### Data set on crystals of space group P-3m1: minimum direct gap and mean nearest-neighbour distance

The table below lists the minimum direct gap and mean nearest-neighbour distance of 9 crystals of space group P-3m1, as calculated with r2SCAN in the unnamed plane-wave code.

\begin{tabular}{lrr}
\hline
crystal & minimum direct gap (eV) & mean nearest-neighbour distance (Å) \\
\hline
K2TiF6 & 5.485 & 2.076 \\
BaSr2MgSn2O8 & 2.940 & 2.069 \\
MgZnO2 & 2.627 & 2.113 \\
SnSiO4 & 2.547 & 1.726 \\
Ba2CaTi3O9 & 2.402 & 2.133 \\
Sc5AlN6 & 1.595 & 2.206 \\
LaIn2N3 & 1.313 & 2.416 \\
Sb2O3 & 0.972 & 2.238 \\
SiGe3 & 0.573 & 2.408 \\
\hline
\end{tabular}

The mean nearest-neighbour distances range from 1.726 Å for SnSiO4 to 2.416 Å for LaIn2N3. An inverse relation between mean nearest-neighbour distance and minimum direct gap is observed: a larger mean nearest-neighbour distance mostly goes with a smaller minimum direct gap. Compare K2TiF6 and SnSiO4: the mean nearest-neighbour distance is larger for K2TiF6 (2.076 Å against 1.726 Å), whereas the minimum direct gap of K2TiF6 is larger (5.485 eV against 2.547 eV). This does not follow the tendency. A comparison of K2TiF6 and BaSr2MgSn2O8 shows that a similar mean nearest-neighbour distance (2.076 Å, 2.069 Å) does not imply a similar minimum direct gap (5.485 eV, 2.940 eV).